Table of crystals that contain carbon: elastic constant C13, mean nearest-neighbour distance, elastic constant C44 and elastic constant C33

Calculated elastic constant C13, mean nearest-neighbour distance, elastic constant C44 and elastic constant C33 are given for 11 crystals that contain carbon. The calculations were done with PET-OMat-S in UPET 0.3.1.

| crystal | structure | C13 (GPa) | mean nearest-neighbour distance (Å) | C44 (GPa) | C33 (GPa) |
|---|---|---|---|---|---|
| TaVCN | P4/mmm | 121 | 2.132 | 134 | 673.11 |
| HfTaWC3 | I4mm | 127 | 2.215 | 139 | 617.02 |
| ZrHf2CN2 | I4/mmm | 110 | 2.279 | 135 | 494.72 |
| VSi3C4 | P3m1 | 85 | 1.902 | 77 | 435.17 |
| NbSi2C3 | P3m1 | 92 | 1.941 | 71 | 417.06 |
| Nb4WCN4 | R3m | 241 | 2.190 | 147 | 388.21 |
| Ti6CrSiC4 | P-6m2 | 124 | 2.214 | 96 | 372.57 |
| GeSnC3 | R3m | 67 | 1.825 | 57 | 362.61 |
| TiSiC2 | P-4m2 | 129 | 1.953 | 30 | 286.86 |
| Ge2SnPb2C | I-4m2 | 39 | 2.544 | 33 | 66.78 |
| CdCoC2S6 | R-3 | 36 | 1.876 | 12 | 64.52 |

- In most cases, a higher elastic constant C44 goes with a higher elastic constant C33. Exceptions may occur.
- Nb4WCN4 is an exception. Its elastic constant C44 is higher than that of TaVCN (147 GPa against 134 GPa). Yet its elastic constant C33, 388.21 GPa, is lower than that of TaVCN, 673.11 GPa.
- Ti6CrSiC4 and NbSi2C3 also go against the tendency. Ti6CrSiC4 has the higher elastic constant C44 (96 GPa against 71 GPa). Yet its elastic constant C33 is lower than that of NbSi2C3: 372.57 GPa against 417.06 GPa.
- At the top of the range in elastic constant C33 stands TaVCN, with 673.11 GPa. At the bottom stands CdCoC2S6, with 64.52 GPa.
- The crystals that contain nitrogen number 3. A mean elastic constant C33 of 518.68 GPa is found for them, against 327.82 GPa for the rest.